Calculated maximum gap near the Fermi level, maximum atomic spin moment, distance to the site's neighbours and change in volume per atom of yttrium-doped crystals

Here are 12 yttrium-doped crystals, each with its maximum gap near the Fermi level, maximum atomic spin moment, distance to the site's neighbours and change in volume per atom as calculated using PBEsol in VASP.

| crystal | crystal structure | defect | max. gap near the Fermi level (eV) | max. spin moment of an atom (μB) | mean distance to neighbours (Å) | change in volume (%) |
|---|---|---|---|---|---|---|
| Hf2SiSnO8 | I-4m2 | Y-doped, cell of 24 atoms | 3.30 | 0.072 | 2.149 | 3.374 |
| ZrHf2TiO8 | P-42m | Y-doped, cell of 24 atoms | 3.41 | 0.082 | 2.325 | 3.282 |
| Zr2HfTiO8 | P-42m | Y-doped, cell of 24 atoms | 3.41 | 0.079 | 2.323 | 2.882 |
| HfO2 | P4_2/nmc | Y-doped, cell of 24 atoms | 4.63 | 0.067 | 2.276 | 2.368 |
| ZrO2 | Pca2_1 | Y-doped, cell of 24 atoms | 3.78 | 0.133 | 2.282 | 2.368 |
| ZrHfGe2O8 | P422 | Y-doped, cell of 48 atoms | 3.66 | 0.035 | 2.309 | 1.408 |
| Hf2Si3C5 | P3m1 | Y-doped, cell of 40 atoms | 0.88 | 0.127 | 2.243 | 0.989 |
| CaHF | half-Heusler | Y-doped, cell of 24 atoms | 3.94 | 0.321 | 2.302 | -0.061 |
| GdBi2IO4 | P4/mmm | Y-doped, cell of 32 atoms | 1.36 | 6.776 | 2.377 | -0.361 |
| GdB3O6 | C2/c | Y-doped, cell of 40 atoms | 3.09 | 6.796 | 2.487 | -0.510 |
| BaCl2 | fluorite | Y-doped, cell of 24 atoms | 4.93 | 0.569 | 2.919 | -3.514 |
| Ba2H3NO6 | P-62m | Y-doped, cell of 24 atoms | 2.95 | 0.242 | 2.586 | -9.671 |

There is no obvious pattern linking the maximum atomic spin moment to the maximum gap near the Fermi level in this set.